### Crystals of space group I4/mmm that contain tellurium: density, band gap and lattice parameter a

The table lists the density, band gap and lattice parameter a of 7 crystals of space group I4/mmm that contain tellurium, calculated with PBE in the unnamed code.

| crystal | density (g/cm³) | band gap (eV) | a (Å) |
|---|---|---|---|
| Na4CaTe2Cl2 | 3.0 | 1.1 | 6.152 |
| Na4MgTe2Cl2 | 3.1 | 0.7 | 5.891 |
| Na4MgTe2Br2 | 3.5 | 0.5 | 5.940 |
| Ba3Zr2Te7 | 5.4 | 0.0 | 5.645 |
| Na4ZnTe2Cl2 | 3.1 | 0.0 | 5.678 |
| SrLi2Ta2Te7 | 6.5 | 0.0 | 5.669 |
| Na4MnTe2Cl2 | 3.2 | 0.0 | 5.738 |

In most cases, a crystal with a larger band gap also has a larger lattice parameter a. Compared with Na4MgTe2Br2, Na4MgTe2Cl2 has the larger band gap (0.7 eV against 0.5 eV) and still the smaller lattice parameter a (5.891 Å against 5.940 Å). Na4CaTe2Cl2 has the largest lattice parameter a in the table (6.152 Å). The smallest belongs to Ba3Zr2Te7 (5.645 Å).

PBE tends to give slightly larger volumes than measured. The resulting densities are slightly too low.